# Mean nearest-neighbour distance and formation energy calculated for crystals of space group I4/mmm

We report here the mean nearest-neighbour distance and formation energy of 17 crystals of space group I4/mmm, as calculated at the SevenNet-l3i5 level in SevenNet 0.13.0. It should be borne in mind that the mean atomic mass is determined by the formula and not by the calculations.

<table>
<tr><th>crystal</th><th>mean nearest-neighbour distance (Å)</th><th>formation energy (eV/atom)</th><th>mean atomic mass (u)</th></tr>
<tr><td>Ge2SnTe3</td><td>3.0196</td><td>-0.13</td><td>108</td></tr>
<tr><td>Pb3SeS2</td><td>2.9921</td><td>-0.55</td><td>127</td></tr>
<tr><td>BaYAs</td><td>2.9769</td><td>-0.67</td><td>100</td></tr>
<tr><td>Pt3W</td><td>2.7795</td><td>-0.27</td><td>192</td></tr>
<tr><td>Sr4As2O</td><td>2.7573</td><td>-1.62</td><td>74</td></tr>
<tr><td>PtRhIr2</td><td>2.7497</td><td>0.01</td><td>171</td></tr>
<tr><td>TaAl3</td><td>2.7281</td><td>-0.35</td><td>65</td></tr>
<tr><td>BaRu2As2</td><td>2.6552</td><td>-0.71</td><td>98</td></tr>
<tr><td>La2SbO2</td><td>2.6319</td><td>-2.73</td><td>86</td></tr>
<tr><td>Zn2Cd3S5</td><td>2.6246</td><td>-0.47</td><td>63</td></tr>
<tr><td>Ti3Ru4</td><td>2.5759</td><td>-0.33</td><td>78</td></tr>
<tr><td>AlCu7</td><td>2.5707</td><td>-0.09</td><td>59</td></tr>
<tr><td>ZrMo2Si2</td><td>2.5520</td><td>-0.56</td><td>68</td></tr>
<tr><td>ZrCo2Si2</td><td>2.3763</td><td>-0.83</td><td>53</td></tr>
<tr><td>Ba2PbO4</td><td>2.3046</td><td>-1.98</td><td>78</td></tr>
<tr><td>La2CuO4</td><td>2.2194</td><td>-2.65</td><td>58</td></tr>
<tr><td>Y2AuO4</td><td>2.1993</td><td>-2.36</td><td>63</td></tr>
</table>

Ge2SnTe3 shows the largest mean nearest-neighbour distance (3.0196 Å) and Y2AuO4 the smallest (2.1993 Å). The mean atomic mass and the mean nearest-neighbour distance broadly increase together across the table. Ba2PbO4 and Zn2Cd3S5 depart from this pattern: with 78 u against 63 u, Ba2PbO4 has the higher mean atomic mass, yet its mean nearest-neighbour distance of 2.3046 Å is smaller than the 2.6246 Å found for Zn2Cd3S5.